**Crystals of space group P3m1: calculated effective hole mass and band gap**

For 10 crystals of space group P3m1, effective hole mass and band gap were computed using LAK in VASP, and the results are collected below. The crystal structures were relaxed beforehand with PBEsol. Unlike the other columns, the mean atomic mass needs no calculation, only the formula.

```
crystal	hole mass (mₑ)	band gap (eV)	mean atomic mass (u)
AuBiO2	1.256	1.174	109.49
InBN2	0.478	1.331	38.41
AlGaBP3	0.304	1.569	33.41
Si5SnC6	0.631	1.630	27.60
CaZn3O4	1.200	1.668	37.53
AlGa2AsP2	0.245	1.946	50.55
ScBN2	1.050	2.513	20.95
LaScO3	2.086	4.130	46.37
Al7BN8	0.882	4.764	19.48
AlBN2	0.816	5.185	16.45
```

The effective hole mass ranges from 0.245 mₑ for AlGa2AsP2 to 2.086 mₑ for LaScO3. Within this set, the effective hole mass cannot be read off from the band gap. Averaged over the 3 crystals that contain oxygen, the effective hole mass is 1.514 mₑ, against 0.629 mₑ for the rest.